**Point defects in crystals that contain tellurium, distance to the site's neighbours, change in volume per atom and maximum gap near the Fermi level**

The table lists the distance to the site's neighbours, change in volume per atom and maximum gap near the Fermi level of 10 point defects in crystals that contain tellurium, calculated with PBE in GPAW 26.7.0.

| crystal | crystal structure | defect | mean distance to neighbours (Å) | change in volume (%) | max. gap near the Fermi level (eV) |
|---|---|---|---|---|---|
| K2Te | antifluorite | Sb-doped, cell of 24 atoms | 3.6089 | 0.901 | 1.339 |
| Zn4TeSe3 | P-43m | Li-doped, cell of 32 atoms | 2.5587 | −0.254 | 1.095 |
| Pb2TeS | R-3m | Se-doped, −1.5% biaxial strain in the (0001) plane, cell of 28 atoms | 3.0892 | 0.497 | 0.326 |
| Te2Se | C2 | I-doped, cell of 27 atoms | 3.2245 | −1.060 | 0.210 |
| Zn5Te3Se2 | R3m | Al-doped, cell of 30 atoms | 2.6786 | 1.472 | 0.749 |
| Ge4TeSe2S | R3m | Cl-doped, cell of 32 atoms | 2.8286 | 0.879 | 0.490 |
| MgCd5Te3S3 | Pm | 10% Al | 2.5940 | 0.284 | 0.679 |
| ZnCdTe2 | R3m | Ag-doped, cell of 28 atoms | 2.7980 | 0.314 | 0.733 |
| Zn2Cd3Te5 | Imm2 | 20% Cl | 2.7063 | −0.179 | 0.203 |
| Mg2ZnCd3Te6 | C222 | 16.7% Sb | 2.7726 | −0.248 | 0.990 |

Highest value of distance to the site's neighbours: Sb-doped K2Te, 3.6089 Å. Lowest value: Li-doped Zn4TeSe3, 2.5587 Å. For these crystals, the change in volume per atom gives no clear indication of the distance to the site's neighbours.